The following table holds net spin moment per atom, formation energy and volume per atom of 11 crystals that contain hafnium, as computed with PBE in VASP 6.6.1. The mean atomic mass follows from the formula of each crystal and is no output of the calculations.

<table>
<tr><th>crystal</th><th>structure</th><th>net moment per atom (μB)</th><th>formation energy (eV/atom)</th><th>mean atomic mass (u)</th><th>volume per atom (Å³)</th></tr>
<tr><td>HfMnIn2Si2</td><td>P-3m1</td><td>0.502</td><td>0.239</td><td>87</td><td>18.5</td></tr>
<tr><td>Hf5FeBi3</td><td>P6_3/mcm</td><td>0.000</td><td>-0.127</td><td>175</td><td>22.0</td></tr>
<tr><td>HfCrAl</td><td>Pm</td><td>0.000</td><td>-0.246</td><td>86</td><td>16.2</td></tr>
<tr><td>HfCr2Pd9</td><td>I4/mmm</td><td>0.000</td><td>-0.333</td><td>103</td><td>15.4</td></tr>
<tr><td>Hf2Ni21B6</td><td>Fm-3m</td><td>0.000</td><td>-0.391</td><td>57</td><td>10.2</td></tr>
<tr><td>ZrHf4FeAs9</td><td>P4/n</td><td>0.103</td><td>-0.724</td><td>102</td><td>18.6</td></tr>
<tr><td>HfTiV2Se8</td><td>Cmm2</td><td>0.177</td><td>-0.788</td><td>80</td><td>22.9</td></tr>
<tr><td>Hf2CrMoN4</td><td>P4mm</td><td>0.403</td><td>-1.023</td><td>70</td><td>10.8</td></tr>
<tr><td>HfNiO3</td><td>R-3</td><td>0.400</td><td>-2.288</td><td>57</td><td>11.4</td></tr>
<tr><td>HfTiTa2O8</td><td>Cmmm</td><td>0.117</td><td>-2.951</td><td>60</td><td>11.9</td></tr>
<tr><td>ZrHf2MoO8</td><td>P2</td><td>0.167</td><td>-3.026</td><td>56</td><td>14.0</td></tr>
</table>

HfMnIn2Si2 has the highest formation energy in the table, at 0.239 eV/atom, and ZrHf2MoO8 the lowest, at -3.026 eV/atom. The formation energy and the mean atomic mass tend to rise together here: a higher formation energy usually comes with a higher mean atomic mass. Hf2Ni21B6 and Hf2CrMoN4 do not fit the tendency. With the higher formation energy (-0.391 eV/atom against -1.023 eV/atom), Hf2Ni21B6 still has the lower mean atomic mass (57 u against 70 u). Calculations of this kind leave open whether every crystal here can be made. Some of them exist only on paper.